Minimum direct gaps of crystals that contain lithium, as calculated

What you see in the table are the minimum direct gaps of 11 crystals that contain lithium, calculated with G0W0@PBE using VASP. Before any of this, the structures had already been relaxed with LDA. The mean atomic mass is not a calculated result. It follows directly from the formula.

```json
[
  {"crystal": "NaLiO", "structure": "P6_3/mmc", "minimum direct gap (eV)": 5.848, "mean atomic mass (u)": 15},
  {"crystal": "LiGaO2", "structure": "P6_3/mmc", "minimum direct gap (eV)": 4.795, "mean atomic mass (u)": 27},
  {"crystal": "CsLiO", "structure": "P6_3/mmc", "minimum direct gap (eV)": 3.368, "mean atomic mass (u)": 52},
  {"crystal": "LiF", "structure": "rock salt", "minimum direct gap (eV)": 14.293, "mean atomic mass (u)": 13},
  {"crystal": "LiInO2", "structure": "P6_3/mmc", "minimum direct gap (eV)": 3.405, "mean atomic mass (u)": 38},
  {"crystal": "LiAlSe2", "structure": "R-3m", "minimum direct gap (eV)": 3.138, "mean atomic mass (u)": 48},
  {"crystal": "LiAlTe2", "structure": "R-3m", "minimum direct gap (eV)": 1.328, "mean atomic mass (u)": 72},
  {"crystal": "Li2ICl", "structure": "R-3m", "minimum direct gap (eV)": 5.261, "mean atomic mass (u)": 44},
  {"crystal": "LiAlO2", "structure": "R-3m", "minimum direct gap (eV)": 9.820, "mean atomic mass (u)": 16},
  {"crystal": "LiBeAs", "structure": "P4/nmm", "minimum direct gap (eV)": 1.984, "mean atomic mass (u)": 30},
  {"crystal": "Li2TaNbO6", "structure": "R3", "minimum direct gap (eV)": 5.124, "mean atomic mass (u)": 38}
]
```

The minimum direct gap is largest for LiF (14.293 eV) and smallest for LiAlTe2 (1.328 eV). In general, a higher mean atomic mass comes with a smaller minimum direct gap in this table, with some exceptions. Not every pair fits. For Li2ICl the mean atomic mass is 44 u and for LiBeAs it is 30 u, so Li2ICl is ahead there. Its minimum direct gap, however, is larger: 5.261 eV for Li2ICl, 1.984 eV for LiBeAs.